For 13 films with (11-20) faces, the work function and density of states near the Fermi level were calculated with PBE using GPAW 26.7.0 and are given below. The structures used had been relaxed beforehand with LDA.

```
crystal         crystal structure                    film  work function (eV)  DOS within 0.2 eV of the Fermi level (states/eV per atom)
Zr2HfB6(11-20)                  –  9 Å, Hf at the surface                4.26                                                      0.458
SiSn2C(11-20)                 R3m                   7.7 Å                4.28                                                      0.328
Ag2F(11-20)             CdI2 type                   7.2 Å                4.26                                                      0.139
ZrB2(11-20)                     –  9 Å, Zr at the surface                3.93                                                      0.425
AuPd(11-20)                  R-3m                   8.4 Å                5.05                                                      0.945
Zr2NbB6(11-20)                  –  9 Å, Nb at the surface                4.77                                                      0.290
NbN(11-20)                      –  9 Å, Nb at the surface                4.06                                                      0.556
GaInTe2(11-20)               R-3m                   6.3 Å                4.30                                                      0.274
PtBi(11-20)             NiAs type                   4.3 Å                3.42                                                      0.467
TiS(11-20)                WC type                   9.6 Å                3.53                                                      0.879
Zr2TiB6(11-20)                  –  9 Å, Ti at the surface                4.51                                                      0.470
TaNb2N3(11-20)                  –  9 Å, Ta at the surface                4.47                                                      0.547
TaNbC2(11-20)               P-6m2                   9.2 Å                4.06                                                      0.349
```

Among the crystals listed, AuPd(11-20) has the highest density of states near the Fermi level, at 0.945 states/eV per atom, and Ag2F(11-20) the lowest, at 0.139 states/eV per atom. The work function and the density of states near the Fermi level vary largely independently of each other in the table.